The following table presents calculated values of the band gaps for 9 crystals that contain indium. The calculations were performed in VASP 6.6.1 with revTPSS. The calculations were performed on crystal structures that had first been relaxed with PBE. The mean atomic mass listed in the table is not a result of the calculations but follows directly from the chemical formula. Some of the crystals considered here exist only on paper, and calculations of this kind cannot reveal which of them can be made.

| crystal | band gap (eV) | mean atomic mass (u) |
|---|---|---|
| In3Ni (C2/m) | 0.000 | 100.79 |
| Ga3In2Sb2As3 (Cm) | 0.000 | 90.71 |
| BaIn4Si3 (P4/mmm) | 0.000 | 85.11 |
| LiIn2Cu3 (P-3m1) | 0.000 | 71.20 |
| In2O3 (Fdd2) | 0.512 | 55.53 |
| BaSrTaInO6 (I4/mmm) | 0.819 | 61.67 |
| Al3InP4 (Amm2) | 1.395 | 39.96 |
| AlGaIn2O6 (R3) | 2.001 | 42.23 |
| GaIn2BiO6 (R3) | 2.057 | 60.43 |

The band gap and the mean atomic mass tend to move in opposite directions: crystals with a larger band gap mostly show a lower mean atomic mass. Compared with Al3InP4, GaIn2BiO6 has the larger band gap (2.057 eV against 1.395 eV) and nevertheless the higher mean atomic mass (60.43 u against 39.96 u), contrary to the tendency. Separating the 4 crystals that contain oxygen from the remainder gives mean values of the band gap of 1.347 eV and 0.279 eV, respectively.